Table of densities of states near the Fermi level for crystals of space group P6_3/mmc that contain niobium

The table lists the calculated densities of states near the Fermi level of 12 crystals of space group P6_3/mmc that contain niobium, obtained with PBE in FLEUR MaX-R8.1. Before these calculations, the structures were relaxed with PBEsol. Mean atomic masses derive from the formulas, not from the calculations.

```
crystal  DOS within 0.2 eV of the Fermi level (states/eV per atom)  mean atomic mass (u)
Nb2Hg                                                         0.60                 128.8
Nb2CS                                                         0.41                  57.5
BaNbS3                                                        0.33                  65.3
Nb3Sn                                                         1.21                  99.4
HfNb2C                                                        1.00                  94.1
Nb2Al                                                         0.74                  70.9
Nb2GaC                                                        0.43                  66.9
Nb2AsC                                                        0.36                  68.2
ScNb2                                                         1.16                  76.9
MgNb2                                                         0.73                  70.0
Nb2PC                                                         0.32                  57.2
Nb2AlC                                                        0.39                  56.2
```

The density of states near the Fermi level broadly follows the mean atomic mass: crystals whose mean atomic mass is higher mostly have a higher density of states near the Fermi level. The tendency does not hold for Nb2Hg and ScNb2: the mean atomic mass of Nb2Hg is higher (128.8 u against 76.9 u), while its density of states near the Fermi level is lower (0.60 states/eV per atom against 1.16 states/eV per atom). Averaged over the 6 crystals that contain carbon, the density of states near the Fermi level is 0.48 states/eV per atom, compared with 0.79 states/eV per atom for the rest. Nb3Sn has the highest density of states near the Fermi level in the table, at 1.21 states/eV per atom, and Nb2PC the lowest, at 0.32 states/eV per atom.